## Calculated band gap and elastic constant C12 for crystals that contain aluminium

Calculated band gap and elastic constant C12 for 12 crystals that contain aluminium are tabulated here. Method: PBE+D4, program: CP2K 2026.2.

| crystal | band gap (eV) | C12 (GPa) |
|---|---|---|
| Al3BAs4 (P-43m) | 0.59 | 57.21 |
| Al3BN4 (P-43m) | 3.37 | 161.26 |
| Al4BiSb3 (P-4m2) | 1.01 | 20.65 |
| Al2GaAs3 (P3m1) | 1.14 | 43.75 |
| Al3SbAs2 (I-4m2) | 1.20 | 26.02 |
| Al2SeS (P-6m2) | 1.19 | 27.83 |
| AlBBiAs (P3m1) | 0.28 | 39.39 |
| AlIn2Sb2P (P3m1) | 0.00 | 35.65 |
| Al2SbP (P-4m2) | 0.63 | 26.69 |
| AlSb (zinc blende) | 1.25 | 39.98 |
| Al2SbAs (P3m1) | 0.34 | 40.77 |
| Al4TeSe2S (P3m1) | 0.64 | 24.25 |

This table shows no consistent relation between the elastic constant C12 and the band gap.